In the table that follows, 8 boron-doped crystals that contain selenium are listed together with their maximum gap near the Fermi level, distance to the site's neighbours and change in volume per atom, as calculated with r2SCAN in the unnamed plane-wave code.

\begin{tabular}{lrrrrr}
\hline
crystal & crystal structure & defect & max. gap near the Fermi level (eV) & mean distance to neighbours (Å) & change in volume (\%) \\
\hline
Zn3Hg3Te2Se3S & P31m & B-doped, cell of 36 atoms & 0.282 & 2.21 & -1.273 \\
ZnSe & wurtzite & B-doped, cell of 36 atoms & 1.794 & 2.16 & -1.561 \\
Zn3Ga2Se6 & R3 & B-doped, cell of 33 atoms & 1.522 & 2.13 & -2.235 \\
Cu2ZnSnSe4 & I-4 & B-doped, cell of 32 atoms & 0.336 & 2.13 & -4.619 \\
GaCuSe2 & I-42d & B-doped, cell of 40 atoms & 0.680 & 2.12 & -2.437 \\
ZnAg2GeSe4 & I-4 & B-doped, cell of 40 atoms & 0.814 & 2.08 & -2.792 \\
InCuSiSe4 & I-4 & B-doped, cell of 35 atoms & 1.491 & 2.08 & -1.425 \\
ZnCdSeS & R3m & B-doped, cell of 32 atoms & 1.109 & 1.97 & 2.604 \\
\hline
\end{tabular}

The distance to the site's neighbours ranges from 1.97 Å for B-doped ZnCdSeS to 2.21 Å for B-doped Zn3Hg3Te2Se3S. When the entries are compared, no systematic connection is found between the distance to the site's neighbours and the maximum gap near the Fermi level.